# Computed transverse speed of sound and density of crystals of space group C2/m that contain oxygen

The table contains 7 crystals of space group C2/m that contain oxygen together with their transverse speed of sound and density, which were calculated with PBEsol in VASP.

| crystal | transverse speed of sound (km/s) | density (g/cm³) |
|---|---|---|
| NaLiAl2O4 | 5.4 | 3.5 |
| TiMoN2O2 | 3.8 | 4.5 |
| ScAlCu2O4 | 3.5 | 4.8 |
| ScGaCu2O4 | 3.0 | 5.4 |
| ScInCu2O4 | 2.6 | 5.5 |
| Ba2Bi2Se3O2 | 1.8 | 6.8 |
| PbGeO3 | 1.5 | 7.9 |

The order of the crystals by transverse speed of sound was the exact reverse of their order by density, without a single exception. Going down the group in the series ScAlCu2O4 3.5 km/s, ScGaCu2O4 3.0 km/s, ScInCu2O4 2.6 km/s, the transverse speed of sound fell each time. NaLiAl2O4 came out with the highest transverse speed of sound, 5.4 km/s, and PbGeO3 with the lowest transverse speed of sound, 1.5 km/s.